Calculated density of states near the Fermi level, formation energy and maximum zone-centre phonon frequency without LO shift of crystals of two elements

The table below summarises the density of states near the Fermi level, formation energy and maximum zone-centre phonon frequency without LO shift of 7 crystals of two elements. All values were obtained from PBE+D3(BJ) calculations performed in VASP.

```
crystal            DOS within 0.2 eV of the Fermi level (states/eV per atom)  formation energy (eV/atom)  max. phonon at Γ, no LO shift (cm⁻¹)
AgSe3 (P4/mmm)                                                           0.4                      0.1205                                   212
CdBi2 (I4/mmm)                                                           0.6                      0.0937                                    99
CuSn2 (I4/mmm)                                                           0.4                      0.0560                                   134
AuSn3 (Fm-3m)                                                            0.5                     -0.0115                                   100
GeSe2 (CdI2 type)                                                        0.3                     -0.1519                                   275
VTe2 (CdI2 type)                                                         0.7                     -0.2924                                   291
TaS2 (CdI2 type)                                                         0.5                     -1.1529                                   377
```

- A higher formation energy is, for the most part, accompanied by a lower maximum zone-centre phonon frequency without LO shift.
- Comparing AgSe3 with AuSn3 illustrates a departure from the trend. With a formation energy of 0.1205 eV/atom against -0.0115 eV/atom, AgSe3 might be expected to follow the pattern, yet its maximum zone-centre phonon frequency without LO shift of 212 cm⁻¹ is higher than the 100 cm⁻¹ found for AuSn3.
- The formation energy is highest for AgSe3, at 0.1205 eV/atom, and lowest for TaS2, at -1.1529 eV/atom.